Listed below are the bulk modulus, Debye temperature and volume per atom of 6 crystals that contain zinc, as calculated with PBEsol+D3(BJ) using GPAW 26.7.0.

```
crystal	structure	bulk modulus (GPa)	elastic Debye temperature (K)	volume per atom (Å³)
ZnCd3Se4	P-43m	60.9	196.67	25.66
MgZnSe2	P-6m2	62.1	225.74	22.34
ZnO	rock salt	199.6	518.41	9.51
Zn4SeS3	P-43m	80.9	329.17	19.41
MgZnO2	P4/mmm	183.8	691.28	9.34
ZnCd3Te4	P-43m	49.2	172.61	31.06
```

With 199.6 GPa, ZnO has the highest bulk modulus of all crystals in the table, whereas the bulk modulus of ZnCd3Te4 is lowest, at 49.2 GPa. Where the bulk modulus is higher, the Debye temperature is mostly higher too. This trend is not followed by ZnO and MgZnO2. For ZnO, the bulk modulus is 199.6 GPa and the Debye temperature is 518.41 K, while for MgZnO2 they are 183.8 GPa and 691.28 K. Thus the bulk modulus of ZnO is higher, but its Debye temperature is lower.